### Effective electron mass and effective hole mass computed for single layers

Below are the effective electron mass and effective hole mass of 11 single layers. The calculations used r2SCAN as implemented in GPAW 26.7.0. All structures had been relaxed beforehand with PBEsol.

```
crystal   electron mass (mₑ)  hole mass (mₑ)
HgSbSe2S               0.187             0.2
HfSeS                  0.384             0.2
InI                    0.224             0.3
SnIBr                  0.307             1.1
PbIBr                  0.316             1.4
GeSb2Te4               0.109             0.2
SrIBr                  0.664             0.9
LiBiCl4                0.519             1.1
ZnSiCl6                2.564             1.9
PbSb2Te4               0.109             0.3
NaBiCl4                0.596             2.3
```

- Averaged over the 3 crystals that contain chlorine, the effective electron mass is 1.226 mₑ. For the rest it is 0.287 mₑ.
- Compared pair by pair, the crystal whose effective electron mass is larger usually has the larger effective hole mass too.
- The tendency does not hold for SrIBr and PbIBr. Although SrIBr has a larger effective electron mass (0.664 mₑ against 0.316 mₑ), its effective hole mass of 0.9 mₑ is smaller than the 1.4 mₑ of PbIBr.